# Minimum direct gap, density and mean nearest-neighbour distance of crystals of two elements

For 14 crystals of two elements, the minimum direct gap, density and mean nearest-neighbour distance were calculated with LDA using VASP. The results are collected in the following table. The column for mean atomic mass requires no calculation, since it is determined by the chemical formula.

| crystal | minimum direct gap (eV) | density (g/cm³) | mean atomic mass (u) | mean nearest-neighbour distance (Å) |
|---|---|---|---|---|
| CuH (wurtzite) | 1.419 | 7.16 | 32 | 1.69 |
| TiO2 (P4_2/nmc) | 2.380 | 4.73 | 27 | 1.88 |
| ZnO (P4_2/mnm) | 0.769 | 5.65 | 41 | 1.92 |
| HfO2 (Pca2_1) | 4.532 | 10.94 | 70 | 2.04 |
| YF3 (Immm) | 7.151 | 4.31 | 36 | 2.21 |
| Ag2S (Pn-3m) | 1.753 | 5.65 | 83 | 2.28 |
| ZnS (zinc blende) | 2.130 | 4.33 | 49 | 2.30 |
| SiGe (Ama2) | 0.348 | 3.96 | 50 | 2.37 |
| OsSi (P2_13) | 0.555 | 13.61 | 109 | 2.37 |
| CdS (P6_3mc) | 0.973 | 4.98 | 72 | 2.50 |
| SnS2 (CdI2 type) | 1.600 | 4.66 | 61 | 2.56 |
| In2Te3 (Cc) | 0.366 | 5.99 | 122 | 2.75 |
| Bi2S3 (R-3m) | 0.312 | 6.92 | 103 | 2.76 |
| BiBr3 (P6_322) | 2.165 | 5.88 | 112 | 2.84 |

The mean nearest-neighbour distance ranges from 1.69 Å for CuH to 2.84 Å for BiBr3. The mean atomic mass and the mean nearest-neighbour distance show a broad tendency to go together. Crystals with a higher mean atomic mass mostly also have a larger mean nearest-neighbour distance. Against this tendency, HfO2 has a higher mean atomic mass than ZnS (70 u and 49 u) but a smaller mean nearest-neighbour distance (2.04 Å and 2.30 Å).